## Results for crystals of two elements: density, volume per atom and formation energy

The following table contains 11 crystals of two elements. For each, the density, volume per atom and formation energy were computed with SevenNet-0 in SevenNet.

```
crystal    structure  density (g/cm³)  volume per atom (Å³)  formation energy (eV/atom)
CO2           Pna2_1            3.166                  7.69                       -0.90
SiO2        fluorite            4.157                  8.00                       -1.62
Ti2C           Fd-3m            4.447                 13.41                       -0.72
NiS        NiAs type            5.677                 13.27                       -0.27
AlNi           P2_13            5.787                 12.29                       -0.64
In2Ag         I4/mcm            7.929                 23.56                       -0.05
Cu3Sn       P6_3/mmc            8.866                 14.49                       -0.01
Nb3Sb          Pm-3n            8.871                 18.74                       -0.23
CoMo          P4/mmm            9.931                 12.95                        0.03
Pd8Mo         I4/mmm           11.315                 15.45                       -0.09
TaRu2    cubic Laves           13.632                 15.55                       -0.15
```

No crystal in the table exceeds the density of TaRu2, which is 13.632 g/cm³, and none falls below that of CO2, which is 3.166 g/cm³. As a rule, the crystals whose density is higher are also those whose formation energy is higher. The tendency is not without exceptions. The tendency does not hold for TaRu2 and Cu3Sn: with 13.632 g/cm³ the density of TaRu2 is higher than the 8.866 g/cm³ of Cu3Sn, while the formation energy of TaRu2, -0.15 eV/atom, is lower than that of Cu3Sn, -0.01 eV/atom.